The data set covers 16 crystals that contain tantalum. For each crystal it gives minimum direct gap and density, calculated with AM05 using SIESTA 5.4.2.

| crystal | structure | minimum direct gap (eV) | density (g/cm³) |
|---|---|---|---|
| YTaO4 | C2/m | 4.36 | 6.11 |
| LaTaO4 | C2/m | 4.13 | 6.41 |
| ScTaO4 | C2/m | 4.10 | 5.89 |
| LiTaO3 | R3c | 3.68 | 7.37 |
| TaInO4 | P2/c | 3.66 | 8.15 |
| Ba3SrTa2O9 | P-3m1 | 3.46 | 7.16 |
| Ba2LaTaO6 | Fm-3m | 3.40 | 7.01 |
| Li2TaNbO6 | Amm2 | 3.36 | 4.49 |
| ScTaO4 | I-4m2 | 2.94 | 6.12 |
| ScTaO4 | P-4m2 | 2.84 | 7.68 |
| YTaO4 | P-4m2 | 2.74 | 8.18 |
| Cs2TaAgS4 | Fddd | 2.68 | 4.32 |
| TaAgO3 | cubic perovskite | 2.12 | 9.06 |
| TaNO | P2_1/c | 2.08 | 11.04 |
| Mg2TaAlO6 | Fm-3m | 1.69 | 5.35 |
| Ba2ScTaO6 | P4/mmm | 1.14 | 7.15 |

The density ranges from 4.32 g/cm³ for Cs2TaAgS4 to 11.04 g/cm³ for TaNO. No clear trend links minimum direct gap and density in these data. In ScTaO4 (C2/m) 5.89 g/cm³, YTaO4 (C2/m) 6.11 g/cm³, LaTaO4 6.41 g/cm³, one element goes down its group of the periodic table. The density increases steadily along the series.